### Calculated net spin moment per atom, density and volume per atom of crystals of space group P4/mmm

The table below lists the net spin moment per atom, density and volume per atom of 9 crystals of space group P4/mmm. All values were calculated with PBE in VASP.

```
crystal	net moment per atom (μB)	density (g/cm³)	volume per atom (Å³)
Fe3Ni2	1.8	8.3	11.394
GaFe2Co3	1.6	8.5	11.687
NbCr3N4	1.0	6.6	9.547
KGdRu2S6	0.7	4.8	20.328
FeCu2PdN	0.5	8.6	11.743
TiAl2Co4W	0.5	8.5	12.689
Sr2TiMnO6	0.3	5.3	11.775
NiSnPF	0.2	5.4	17.376
TiNbSn2O6	0.0	6.1	12.905
```

Across most of the table, the crystals with a larger volume per atom are the ones with a smaller net spin moment per atom. Sr2TiMnO6 and KGdRu2S6 are one counterexample. The volume per atom of KGdRu2S6 (20.328 Å³) is larger than that of Sr2TiMnO6 (11.775 Å³), but the net spin moment per atom of KGdRu2S6 (0.7 μB) is larger than that of Sr2TiMnO6 (0.3 μB). For GaFe2Co3 the volume per atom is 11.687 Å³, and for FeCu2PdN it is 11.743 Å³, which is almost the same. The net spin moment per atom, on the other hand, is 1.6 μB for GaFe2Co3 and 0.5 μB for FeCu2PdN.